Calculated band gaps are given for 8 crystals of two elements, using QSGW as implemented in VASP. Before the present calculations, each structure was relaxed with PBEsol. Mean atomic masses follow directly from the chemical formulae and were not computed.

```
crystal  structure  mean atomic mass (u)  band gap (eV)
MgO      rock salt                  20.2          9.055
Ga2O3         R-3c                  37.5          5.990
ZnO      rock salt                  40.7          3.780
ZnS       wurtzite                  48.7          4.369
In2O3         R-3c                  55.5          3.621
CdS       wurtzite                  72.2          2.871
Y2Se3        P-3m1                  82.9          2.219
TlCl     rock salt                 119.9          4.128
```

Band gaps range from 2.219 eV for Y2Se3 to 9.055 eV for MgO. Crystals with a higher mean atomic mass tend to have a smaller band gap. An exception is TlCl, whose mean atomic mass of 119.9 u exceeds that of In2O3 (55.5 u), yet whose band gap (4.128 eV) is larger than that of In2O3 (3.621 eV). On average, band gap is 5.611 eV for the 4 crystals that contain oxygen and 3.397 eV for the rest.